# Results for crystals that contain oxygen: band gap and effective electron mass

The table lists the band gap and effective electron mass of 10 crystals that contain oxygen, all calculated with PBEsol in VASP.

| crystal | structure | band gap (eV) | electron mass (mₑ) |
|---|---|---|---|
| Ba2SrHfTi2O9 | Cmmm | 2.145 | 0.631 |
| Na2La2Ti3O10 | I4/mmm | 2.102 | 0.581 |
| NaLaSn2O6 | Imm2 | 2.139 | 0.411 |
| Na4GeO4 | P-1 | 2.880 | 0.397 |
| Ba2ZnGe2O7 | P-42_1m | 3.085 | 0.372 |
| Zn2Si2GeO8 | C2/m | 2.069 | 0.357 |
| NaPb2BiO6 | P4mm | 0.313 | 0.288 |
| Al2GaInO6 | P-6m2 | 1.964 | 0.263 |
| ZnCdSnO4 | Pmc2_1 | 0.731 | 0.155 |
| MgZn5Cd2O8 | Pm | 0.425 | 0.105 |

The effective electron mass and the band gap tend to move together. Where the effective electron mass is larger, the band gap is mostly larger too. Compare Na2La2Ti3O10 and Ba2ZnGe2O7: the effective electron mass is 0.581 mₑ for Na2La2Ti3O10 and 0.372 mₑ for Ba2ZnGe2O7, while the band gap is 2.102 eV and 3.085 eV. Against the tendency, the band gap of Na2La2Ti3O10 is smaller. The mean band gap is 2.678 eV for the 3 crystals that contain germanium and 1.403 eV for the remaining ones.